**Results for crystals that contain platinum: extinction coefficient at 589 nm and formation energy**

Below are calculated extinction coefficient at 589 nm and formation energy for 6 crystals that contain platinum. The values come from r2SCAN calculations run in VASP 6.6.1.

| crystal | structure | extinction coefficient at 589 nm | formation energy (eV/atom) |
|---|---|---|---|
| Cu2PdPtO4 | P2/m | 3.07 | -0.584 |
| TaPt | CsCl type | 3.53 | -0.305 |
| NbPt | CsCl type | 3.24 | -0.311 |
| Ni6PtSn | P4/mmm | 4.16 | -0.098 |
| Ni3Pt | Cu3Au type | 4.52 | -0.093 |
| TiPt | CsCl type | 1.77 | -0.849 |

Of all entries, the extinction coefficient at 589 nm is highest for Ni3Pt, at 4.52, and lowest for TiPt, at 1.77. There is no exception: the order by formation energy matches the order by extinction coefficient at 589 nm entry for entry.